### Computed band gap and formation energy of crystals that contain hafnium

Calculations with r2SCAN+D3(BJ) in GPAW supplied the band gap and formation energy shown for the 12 crystals that contain hafnium in this table. Whether every one of these crystals can be synthesised is not something these calculations reveal, and some are known only as hypothetical structures.

| crystal | structure | band gap (eV) | formation energy (eV/atom) |
|---|---|---|---|
| Hf2Sn2Te5S3 | Pm | 0.000 | -0.750 |
| ZrHfTiTe2Se4 | Cm | 0.000 | -1.293 |
| Hf2W2SeS7 | Pm | 0.000 | -1.158 |
| Hf2PtTe2Se4 | P3m1 | 0.000 | -0.979 |
| HfMo3S8 | P-6m2 | 0.000 | -1.153 |
| ZrHf2Te3Se2S | Cm | 0.000 | -1.334 |
| HfPt2TeSe3S2 | Cm | 0.000 | -0.750 |
| ZrHfTi2S8 | P2/m | 0.536 | -1.718 |
| HfSn2Se4S2 | Cm | 0.622 | -0.835 |
| HfSeS | P2_1/m | 1.050 | -1.731 |
| ZrHf2S6 | P-3m1 | 1.213 | -1.900 |
| ZrHfS4 | P3m1 | 1.271 | -1.894 |

Separating out the 5 crystals that contain zirconium gives a mean formation energy of -1.628 eV/atom for that group and -1.051 eV/atom for the remainder. Sorting the table by band gap shows the formation energy changing in the opposite direction in most cases, if not in all. Among the crystals that break the pattern are HfSn2Se4S2 and ZrHf2Te3Se2S, where a larger band gap for HfSn2Se4S2 (0.622 eV against 0.000 eV) goes with a higher formation energy (-0.835 eV/atom against -1.334 eV/atom).